## Electron affinity, band gap and ionisation energy of films that contain lithium

We start from a table of 10 films that contain lithium. The columns give the electron affinity, band gap and ionisation energy, which were obtained from HSE06@PBE calculations run in GPAW. All crystal structures were first relaxed with PBEsol, and the calculations were then done on those structures.

```json
[
  {"crystal": "NaLiSb2Se4(010)", "crystal structure": "Cm", "film": "8.6 Å", "electron affinity (eV)": 4.3, "band gap (eV)": 0.7, "ionisation energy (eV)": 5.1},
  {"crystal": "LiInAsCl(11-20)", "crystal structure": "R3m", "film": "8.4 Å", "electron affinity (eV)": 3.3, "band gap (eV)": 2.3, "ionisation energy (eV)": 5.7},
  {"crystal": "LiZnPS4(100)", "crystal structure": "I-4", "film": "5.7 Å", "electron affinity (eV)": 3.2, "band gap (eV)": 3.9, "ionisation energy (eV)": 7.1},
  {"crystal": "LiHC2O2(010)", "crystal structure": "P-1", "film": "14.1 Å", "electron affinity (eV)": 2.8, "band gap (eV)": 4.5, "ionisation energy (eV)": 7.3},
  {"crystal": "LiAlO2(11-20)", "crystal structure": "R-3m", "film": "4.2 Å", "electron affinity (eV)": 2.4, "band gap (eV)": 4.2, "ionisation energy (eV)": 6.5},
  {"crystal": "LiSiNO(100)", "crystal structure": "Pca2_1", "film": "13.0 Å", "electron affinity (eV)": 1.9, "band gap (eV)": 5.1, "ionisation energy (eV)": 7.0},
  {"crystal": "Li2Te(111)", "crystal structure": "antifluorite", "film": "14.9 Å", "electron affinity (eV)": 1.5, "band gap (eV)": 3.4, "ionisation energy (eV)": 4.9},
  {"crystal": "LiF(110)", "crystal structure": "rock salt", "film": "4.3 Å", "electron affinity (eV)": 1.0, "band gap (eV)": 7.7, "ionisation energy (eV)": 8.7},
  {"crystal": "Li2HfF6(10-10)", "crystal structure": "P-31m", "film": "17.2 Å", "electron affinity (eV)": 0.9, "band gap (eV)": 9.7, "ionisation energy (eV)": 10.6},
  {"crystal": "Li2CdSiO4(100)", "crystal structure": "C2/m", "film": "19.2 Å", "electron affinity (eV)": 0.8, "band gap (eV)": 3.1, "ionisation energy (eV)": 3.9}
]
```

Of all the crystals listed, Li2HfF6(10-10) has the largest band gap, 9.7 eV, while NaLiSb2Se4(010) has the smallest, 0.7 eV. Now compare band gap with ionisation energy. On the whole, the crystals with a larger band gap are also the ones whose ionisation energy is higher. An exception appears with Li2Te(111) and LiInAsCl(11-20). Although Li2Te(111) has the larger band gap (3.4 eV against 2.3 eV), its ionisation energy of 4.9 eV is lower than the 5.7 eV of LiInAsCl(11-20).